Here we turn to 6 films that contain oxygen. Their electron affinity, band gap and ionisation energy, as listed in the table, come from calculations with PBEsol performed in CP2K. Geometries were taken from an earlier relaxation with LDA.

```
crystal	crystal structure	film	electron affinity (eV)	band gap (eV)	ionisation energy (eV)
HfO2(010)	P2_1/c	7.7 Å	1.583	2.02	3.61
MgO(001)	rock salt	8.3 Å	1.336	3.85	5.18
Cu3AgO2(110)	Cmce	8.7 Å	5.354	0.25	5.60
ZrO2(100)	P4_2/nmc	10.7 Å	2.315	3.45	5.76
InGaZnO4(11-20)	R3m	6.6 Å	4.685	1.64	6.33
LiNbO3(11-20)	R3c	10.1 Å	4.050	3.12	7.17
```

The table shows a general tendency for the band gap to decrease with increasing electron affinity, even if individual crystals depart from it. A comparison of ZrO2(100) with HfO2(010) runs the other way. With 2.315 eV against 1.583 eV, the electron affinity of ZrO2(100) is larger, while its band gap, 3.45 eV against 2.02 eV, is larger. Of the crystals listed, MgO(001) has the largest band gap, at 3.85 eV, and Cu3AgO2(110) the smallest, at 0.25 eV.